Listed below are 19 crystals that contain silicon with their estimated Vickers hardness and Debye temperature. All values were computed with SevenNet-0 using SevenNet.

| crystal | structure | estimated Vickers hardness (GPa) | elastic Debye temperature (K) |
|---|---|---|---|
| Si3Ge3N8 | R-3m | 23.17 | 849 |
| SiC | P3m1 | 18.37 | 935 |
| Si7GeC8 | R3m | 17.67 | 863 |
| Si3Ge2SnN8 | Pm | 10.41 | 570 |
| Si9Ge | R3m | 6.91 | 506 |
| Si7Ge | P-4m2 | 6.75 | 492 |
| Si9Sn | I-4 | 5.85 | 439 |
| Si10GeSn | Cm | 5.77 | 424 |
| Si7Sn | P-4m2 | 5.75 | 423 |
| Si7Ge3 | Cm | 5.68 | 409 |
| Si3Ge2SnC2 | Pm | 5.58 | 369 |
| Si5Ge3 | P-43m | 5.43 | 386 |
| Si3Ge3SnC | Cm | 3.85 | 294 |
| Si4Ge5Sn | Cm | 3.64 | 279 |
| Si5Ge3Sn2 | Cm | 3.19 | 262 |
| Si2Ge3Sn | I-4m2 | 2.86 | 237 |
| SiGe7 | P-43m | 2.71 | 227 |
| Si4GeSn2 | R3m | 2.54 | 234 |
| Si2Sn3 | Cm | 2.48 | 204 |

Of all entries, Si3Ge3N8 has the highest estimated Vickers hardness, at 23.17 GPa. Si2Sn3 has the lowest, at 2.48 GPa. Crystals with a higher Debye temperature tend to have a higher estimated Vickers hardness as well. Compare SiC and Si3Ge3N8. The Debye temperature is higher for SiC (935 K) than for Si3Ge3N8 (849 K), while the estimated Vickers hardness is lower for SiC (18.37 GPa) than for Si3Ge3N8 (23.17 GPa). For the 11 entries that contain tin, the mean estimated Vickers hardness comes to 4.72 GPa. For the rest it is 10.84 GPa.